Calculations with PET-MAD-S 1.6 in UPET gave the c-axis lattice thermal conductivity at 300 K and lattice parameter a of 14 crystals of space group I-4m2 that contain phosphorus, which are listed in the table.

| crystal | c-axis lattice thermal conductivity at 300 K (W/(m K)) | a (Å) |
|---|---|---|
| GaIn2As2P | 18.63 | 4.157 |
| GaIn2AsP2 | 15.86 | 4.097 |
| GaIn2P3 | 35.02 | 4.053 |
| Ga2InAsP2 | 24.71 | 4.008 |
| Ga3SbP2 | 19.38 | 3.998 |
| Al2GaAs2P | 26.72 | 3.970 |
| Al2InP3 | 20.70 | 3.968 |
| Al3AsP2 | 41.15 | 3.920 |
| Ga3AsP2 | 29.38 | 3.902 |
| Al2GaP3 | 33.44 | 3.868 |
| Al3Ga2P5 | 23.18 | 3.866 |
| Ga3P2N | 29.27 | 3.636 |
| Al2BP3 | 48.25 | 3.607 |
| GaB2P3 | 54.52 | 3.379 |

A higher c-axis lattice thermal conductivity at 300 K tended to go with a smaller lattice parameter a in this table. An example that did not follow was GaIn2P3 against Al3Ga2P5. The c-axis lattice thermal conductivity at 300 K was 35.02 W/(m K) for GaIn2P3 and 23.18 W/(m K) for Al3Ga2P5, yet the lattice parameter a of GaIn2P3 (4.053 Å) was larger than that of Al3Ga2P5 (3.866 Å). Al3AsP2 compared with Ga3P2N is an exception too. Although the c-axis lattice thermal conductivity at 300 K of Al3AsP2 is higher (41.15 W/(m K) against 29.27 W/(m K)), its lattice parameter a is larger: 3.920 Å against 3.636 Å. The mean c-axis lattice thermal conductivity at 300 K was 22.98 W/(m K) for the 5 crystals that contain indium and 33.92 W/(m K) for the rest.